This table gives band gaps for 16 crystals that contain oxygen. They were computed in ABINIT 10.8.3 at the LDA level. Before these calculations, all structures had been relaxed with PBE. Mean atomic masses come from the formulas, not from the calculations.

```
crystal             band gap (eV)  mean atomic mass (u)
HfO2 (fluorite)             3.626                 70.16
VRuO4 (Cmmm)                0.000                 36.00
Si3SnO8 (C2)                3.307                 27.58
GeO2 (Cc)                   3.022                 34.88
SiO2 (P6_222)               5.236                 20.03
ZrTiO4 (P-4m2)              2.337                 33.85
ZnGeO3 (C2/c)               2.125                 37.20
HfTiO4 (Pc)                 2.800                 48.39
CoBiO3 (P4mm)               0.000                 63.18
TiO2 (P4_2/mnm)             1.797                 26.62
SnO2 (P6_222)               1.719                 50.24
Ba3CdSb2O9 (P-3m1)          0.000                 60.79
Ba3Ta2CdO9 (P-3m1)          3.429                 68.69
BaCaTi2O6 (P4/mmm)          1.733                 36.91
PbZrO3 (R3m)                3.000                 69.28
Hf2N2O (Cmc2_1)             3.205                 80.20
```

Here the band gap shows no consistent relation to the mean atomic mass.

Calculated with LDA, band gaps are usually smaller than the measured ones.